## Computed effective electron mass and formation energy of crystals of space group R3m that contain oxygen

This log entry collects the effective electron mass and formation energy of 9 crystals of space group R3m that contain oxygen, calculated at the LDA level in SIESTA.

```
crystal	electron mass (mₑ)	formation energy (eV/atom)
MgZn2CdO4	0.153	-1.90
Mg2Zn3O5	0.240	-2.24
ZnAlGa3CdO8	0.254	-2.29
ScZn3InO6	0.236	-2.35
AlBiO3	0.249	-2.48
Sc2Cd3O6	0.269	-2.53
TaVWMoO11	0.682	-2.54
TaVW2O11	0.720	-2.59
KNbO3	0.459	-3.01
```

- Looking down the formation energy column, the values run from -3.01 eV/atom for KNbO3 to -1.90 eV/atom for MgZn2CdO4.
- On the whole, formation energy and effective electron mass move in opposite directions. Where the formation energy is higher, the effective electron mass is mostly smaller.
- Not every pair follows the tendency. The formation energy of Mg2Zn3O5 is higher than that of ScZn3InO6 (-2.24 eV/atom versus -2.35 eV/atom), while its effective electron mass of 0.240 mₑ is larger than the 0.236 mₑ of ScZn3InO6.
- A pair worth recording: Sc2Cd3O6 and TaVWMoO11, nearly matched in formation energy (-2.53 eV/atom, -2.54 eV/atom) but clearly apart in effective electron mass (0.269 mₑ, 0.682 mₑ).